Computed volume per atom, density and minimum direct gap of crystals that contain bismuth

We calculated the volume per atom, density and minimum direct gap of 10 crystals that contain bismuth. The method was PBEsol, and the program was VASP 6.6.1. The results are in the table.

```
crystal    structure  volume per atom (Å³)  density (g/cm³)  minimum direct gap (eV)
Al3BiO6           R3                  10.0            6.407                     2.75
B3BiO6            C2                  11.6            4.834                     4.34
GaBiTeO6        P312                  12.9            7.194                     2.33
NaSn2BiO6     P4/mmm                  13.1            7.142                     2.77
LaSc2BiO6         R3                  13.4            6.631                     2.97
Cd2AgBiO4     Pmc2_1                  16.1            7.823                     0.97
Bi4BrNO4        C2/m                  17.9            9.230                     0.49
AgBiO2          C2/m                  17.9            8.068                     1.87
TlBiS2      P6_3/mmc                  26.1            7.588                     0.36
BiSbTe2Se         Cm                  30.7            7.194                     0.15
```

The volume per atom ranged from 10.0 Å³ for Al3BiO6 to 30.7 Å³ for BiSbTe2Se. A larger minimum direct gap generally went with a smaller volume per atom. This was a tendency, not a strict rule. An exception appeared with LaSc2BiO6. Its minimum direct gap of 2.97 eV exceeded the 2.75 eV of Al3BiO6. Its volume per atom of 13.4 Å³ was nonetheless larger than that of Al3BiO6, which was 10.0 Å³.